# Calculated static permittivity, bulk modulus and Debye temperature of crystals that contain lithium

The following table contains calculated static permittivity, bulk modulus and Debye temperature for 16 crystals that contain lithium. The calculations used PBEsol as implemented in VASP 6.6.1.

```
crystal        structure  static relative permittivity  bulk modulus (GPa)  elastic Debye temperature (K)
LiI             wurtzite                          4.98                16.1                            121
NaLiBr2           P4/mmm                         38.17                24.6                            240
LiMg2AlSe4         I-42m                          7.34                43.1                            249
K2Li2SeS            Imma                          8.44                27.8                            309
NaLi7Se4           P-43m                          8.24                33.6                            346
Li4H8Br3ClO4          Pm                          8.79                27.7                            358
Li4IN               R-3m                         11.85                36.9                            367
LiTaNbAgO6            R3                         53.83               121.6                            416
Li8TeS3            Pm-3m                          8.09                37.0                            448
Sr6Li2SbAsO12        R-3                         13.80               101.9                            449
NaLi2Rh3O6          C2/m                         22.71               129.0                            480
NaLi2P           Heusler                         14.97                40.6                            533
Li6BrClO2         P4/mmm                         13.46                54.7                            562
LiScO2              Pnma                         11.33                98.1                            571
NaLi3Al4O8            C2                          6.36                90.6                            619
LiO             P6_3/mmc                          8.99                78.6                            783
```

The bulk modulus ranges from 16.1 GPa for LiI to 129.0 GPa for NaLi2Rh3O6. The table shows a tendency for the Debye temperature to rise with the bulk modulus. LiTaNbAgO6 departs from this tendency: its bulk modulus is higher than that of Li6BrClO2 (121.6 GPa against 54.7 GPa), yet its Debye temperature is lower (416 K against 562 K). NaLi2Rh3O6 and LiO also run counter to the tendency. Although NaLi2Rh3O6 has the higher bulk modulus, at 129.0 GPa compared with 78.6 GPa, its Debye temperature of 480 K is lower than the 783 K of LiO. The 8 crystals in the table that contain oxygen differ in mean bulk modulus from the others: 87.8 GPa compared with 32.5 GPa.